# Table of work function and density of states near the Fermi level for films that contain silicon

Values of work function and density of states near the Fermi level are given for 7 films that contain silicon. All were calculated with HSE06 in VASP. The calculations used structures previously relaxed with r2SCAN.

```
crystal        crystal structure    film  work function (eV)  DOS within 0.2 eV of the Fermi level (states/eV per atom)
BaSi2(11-20)           CdI2 type  10.1 Å               2.998                                                        0.2
CaSi2(11-20)                R-3m   7.7 Å               3.525                                                        0.2
ZrTiSi4(010)                 P-1  10.0 Å               3.842                                                        0.3
NiSi(001)                   Pnma   5.5 Å               4.298                                                        0.4
ScAuSi(11-20)              P-6m2   6.3 Å               4.397                                                        0.3
Si7C(100)                   C2/m  11.2 Å               4.507                                                        0.3
Ni2Si(111)          antifluorite  15.2 Å               4.546                                                        0.4
```

The work function is largest for Ni2Si(111) (4.546 eV) and smallest for BaSi2(11-20) (2.998 eV). Where the work function is larger, the density of states near the Fermi level is mostly higher as well.

The tendency does not hold in every case. Compare Si7C(100) and NiSi(001): the former has the larger work function (4.507 eV against 4.298 eV), but its density of states near the Fermi level is lower (0.3 states/eV per atom against 0.4 states/eV per atom). Si7C(100) and Ni2Si(111) have nearly the same work function (4.507 eV and 4.546 eV), but their density of states near the Fermi level differs clearly: 0.3 states/eV per atom and 0.4 states/eV per atom.